Density of states near the Fermi level and maximum atomic spin moment of point defects in crystals that contain manganese: calculated values

For 10 point defects in crystals that contain manganese, the density of states near the Fermi level and maximum atomic spin moment were calculated with HSE06, using the unnamed plane-wave code. The results are collected in the following table. All structures used here had first been relaxed with r2SCAN.

\begin{tabular}{lrrrr}
\hline
crystal & crystal structure & defect & DOS within 0.4 eV of the Fermi level (states/eV per atom) & max. spin moment of an atom (μB) \\
\hline
ScMnAsO & P4/nmm & Mn vacancy, cell of 31 atoms & 0.18 & 4.24 \\
MnPt5P & P4/mmm & Au-doped, cell of 28 atoms & 0.27 & 4.47 \\
Mn2ZnO6 & P-31m & O vacancy, cell of 26 atoms & 0.12 & 2.65 \\
MnInCu4 & P6\_3mc & Cu-on-Mn antisite, cell of 36 atoms & 0.26 & 4.48 \\
MnPt7 & Fm-3m & Pt vacancy (site 1 of 3), cell of 31 atoms & 0.71 & 4.47 \\
Mn5Si3 & P6\_3/mcm & Sn-doped, cell of 32 atoms & 0.32 & 3.75 \\
MnCo2Si & Heusler & Ga-doped, cell of 32 atoms & 0.34 & 3.48 \\
MnNi3 & Cu3Au type & Mo-doped, cell of 32 atoms & 0.24 & 3.95 \\
Mn3Al10 & P6\_3/mmc & Co-doped, cell of 26 atoms & 0.29 & 2.74 \\
MnPt3 & Cu3Au type & Al-doped, cell of 32 atoms & 0.51 & 4.35 \\
\hline
\end{tabular}

The maximum atomic spin moment and the density of states near the Fermi level did not show any clear connection here. The maximum atomic spin moment of the Cu-on-Mn antisite in MnInCu4, 4.48 μB, lay close to that of the Pt vacancy in MnPt7, 4.47 μB. Their density of states near the Fermi level, on the other hand, was clearly different: 0.26 states/eV per atom against 0.71 states/eV per atom.